Point defects in crystals that contain antimony: calculated maximum gap near the Fermi level and change in volume per atom

Each of the 10 point defects in crystals that contain antimony in the table was calculated with PBE+D3(BJ) in VASP, and the columns give the resulting maximum gap near the Fermi level and change in volume per atom.

```
crystal,crystal structure,defect,max. gap near the Fermi level (eV),change in volume (%)
Sb2TeSe2,R-3m,12.5% Mg,0.5,-2.514
BiSbTeSe2,R3m,14.3% As,0.3,-1.493
Sb2Te3,R-3m,7.14% Mg,0.2,-1.145
Sb2Se3,Pnma,"Ti-doped, cell of 40 atoms",0.6,-0.035
SbSeI,Pnma,25% Pb,1.2,1.831
BiSb3Te3Se3,P1,"Cd-doped, cell of 30 atoms",0.5,-1.561
Sb4S4I3Br,Pm,"Cl-doped, cell of 24 atoms",1.3,0.561
Sb2S3,Pnma,8.33% P,0.8,-1.125
BiSb3Te6,R3m,"Cd-doped, cell of 30 atoms",0.4,-1.277
SbPO4,P2_1/m,"Sn-doped, cell of 24 atoms",1.7,4.554
```

As a tendency, the maximum gap near the Fermi level grows with the change in volume per atom across these crystals. Sb2Te3 with 7.14% Mg has a larger change in volume per atom than Sb2TeSe2 with 12.5% Mg (-1.145 % against -2.514 %), yet its maximum gap near the Fermi level is smaller: 0.2 eV against 0.5 eV.